### Silicon-doped crystals: change in volume per atom and distance to the site's neighbours

The change in volume per atom and distance to the site's neighbours given here for 15 silicon-doped crystals come from PET-OMAD-S+D3(BJ) calculations in UPET 0.3.1.

<table>
<tr><th>crystal</th><th>crystal structure</th><th>defect</th><th>change in volume (%)</th><th>mean distance to neighbours (Å)</th></tr>
<tr><td>YGa3N4</td><td>P3m1</td><td>Si-doped, cell of 32 atoms</td><td>-1.162</td><td>1.809</td></tr>
<tr><td>GaInP2</td><td>R3m</td><td>Si-doped, cell of 28 atoms</td><td>0.537</td><td>2.226</td></tr>
<tr><td>In2SbP</td><td>P-4m2</td><td>Si-doped, cell of 32 atoms</td><td>-1.536</td><td>2.536</td></tr>
<tr><td>In2AsP</td><td>Pm</td><td>Si-doped, cell of 24 atoms</td><td>-2.331</td><td>2.336</td></tr>
<tr><td>GaP</td><td>wurtzite</td><td>Si-doped, −0.75% biaxial strain in the (0001) plane, cell of 36 atoms</td><td>-0.351</td><td>2.269</td></tr>
<tr><td>SrTiO3</td><td>cubic perovskite</td><td>Si-doped, cell of 40 atoms</td><td>-2.195</td><td>1.828</td></tr>
<tr><td>ZnCu2GeS4</td><td>I-42m</td><td>Si-doped, cell of 40 atoms</td><td>-0.692</td><td>2.146</td></tr>
<tr><td>Al3BAs4</td><td>Amm2</td><td>Si-doped, cell of 32 atoms</td><td>2.097</td><td>2.428</td></tr>
<tr><td>Al5GaSb6</td><td>P3m1</td><td>Si-doped, cell of 36 atoms</td><td>-0.434</td><td>2.590</td></tr>
<tr><td>GaAlSb2</td><td>P3m1</td><td>Si-doped, cell of 36 atoms</td><td>-1.369</td><td>2.401</td></tr>
<tr><td>Al3Ga2InAs3P3</td><td>Cm</td><td>Si-doped, cell of 36 atoms</td><td>0.667</td><td>2.405</td></tr>
<tr><td>AlGaIn2As4</td><td>R3m</td><td>Si-doped, cell of 32 atoms</td><td>-0.282</td><td>2.420</td></tr>
<tr><td>AlBPN</td><td>R3m</td><td>Si-doped, cell of 28 atoms</td><td>5.237</td><td>1.966</td></tr>
<tr><td>Ga5InSb4As2</td><td>P3m1</td><td>Si-doped, cell of 36 atoms</td><td>-0.355</td><td>2.429</td></tr>
<tr><td>AlInAs2</td><td>P3m1</td><td>Si-doped, cell of 36 atoms</td><td>-0.319</td><td>2.404</td></tr>
</table>

The change in volume per atom shows no clear dependence on the distance to the site's neighbours in these data.